The table lists the mean nearest-neighbour distance, density and formation energy of 9 crystals of space group P-6m2, calculated with r2SCAN+rVV10 in the unnamed plane-wave code. The column with the mean atomic mass follows from the formula alone.

<table>
<tr><th>crystal</th><th>mean atomic mass (u)</th><th>mean nearest-neighbour distance (Å)</th><th>density (g/cm³)</th><th>formation energy (eV/atom)</th></tr>
<tr><td>GaAg6Sn</td><td>104.46</td><td>2.89</td><td>9.9</td><td>0.02</td></tr>
<tr><td>HgPbS2</td><td>117.98</td><td>2.57</td><td>6.1</td><td>-0.22</td></tr>
<tr><td>HfGaP2F</td><td>65.83</td><td>2.32</td><td>5.8</td><td>-1.13</td></tr>
<tr><td>In2IN</td><td>92.64</td><td>2.57</td><td>5.5</td><td>0.03</td></tr>
<tr><td>TiMo3S8</td><td>49.35</td><td>2.41</td><td>4.5</td><td>-1.15</td></tr>
<tr><td>CdSnS2</td><td>73.81</td><td>2.54</td><td>4.0</td><td>-0.41</td></tr>
<tr><td>Sc2Cl3F3</td><td>31.66</td><td>2.30</td><td>3.4</td><td>-2.78</td></tr>
<tr><td>MgSiN2</td><td>20.10</td><td>1.85</td><td>2.6</td><td>0.39</td></tr>
<tr><td>BP</td><td>20.89</td><td>1.85</td><td>2.1</td><td>-0.07</td></tr>
</table>

Crystals with a higher mean atomic mass mostly have a larger mean nearest-neighbour distance as well. HgPbS2 does not follow this tendency: its mean atomic mass is higher than that of GaAg6Sn (117.98 u compared with 104.46 u), yet its mean nearest-neighbour distance is smaller (2.57 Å compared with 2.89 Å).